A survey of point defects in crystals that contain aluminium by calculated distance to the site's neighbours and maximum gap near the Fermi level

In what follows, 11 point defects in crystals that contain aluminium are compared by their distance to the site's neighbours and maximum gap near the Fermi level, all calculated with PBEsol in VASP.

```
crystal     crystal structure                      defect  mean distance to neighbours (Å)  max. gap near the Fermi level (eV)
Al2SbP                   P3m1                    11.1% Si                            2.436                                0.33
AlAs                 wurtzite  Ge-doped, cell of 36 atoms                            2.517                                0.78
YAlN2                    R-3m  Zn-doped, cell of 28 atoms                            2.291                                1.04
Al3Ga4As7                 R3m   P-doped, cell of 42 atoms                            2.381                                0.84
GaAl3N4                 P-43m                     6.25% C                            1.957                                2.53
TaAlO4                   Cmmm  Zn-doped, cell of 24 atoms                            2.064                                2.08
AlGaInAs3                P3m1  Se-doped, cell of 24 atoms                            2.657                                0.21
Al5Sb2As2P                 Cm   S-doped, cell of 30 atoms                            2.458                                0.72
AlGa4Sb5                   Cm  Si-doped, cell of 30 atoms                            2.424                                0.40
Al8AsP7                    Cm                    12.5% Sn                            2.583                                0.29
NbAlPb2O6              P4/mmm                     8.33% F                            2.095                                1.43
```

A larger distance to the site's neighbours is, for the most part, accompanied by a smaller maximum gap near the Fermi level. One exception is Ge-doped AlAs: its distance to the site's neighbours is larger than that of Al2SbP with 11.1% Si (2.517 Å against 2.436 Å), yet its maximum gap near the Fermi level, 0.78 eV, is larger than that of Al2SbP with 11.1% Si, 0.33 eV. With 2.657 Å, Se-doped AlGaInAs3 has the largest distance to the site's neighbours in the table, and GaAl3N4 with 6.25% C has the smallest, at 1.957 Å.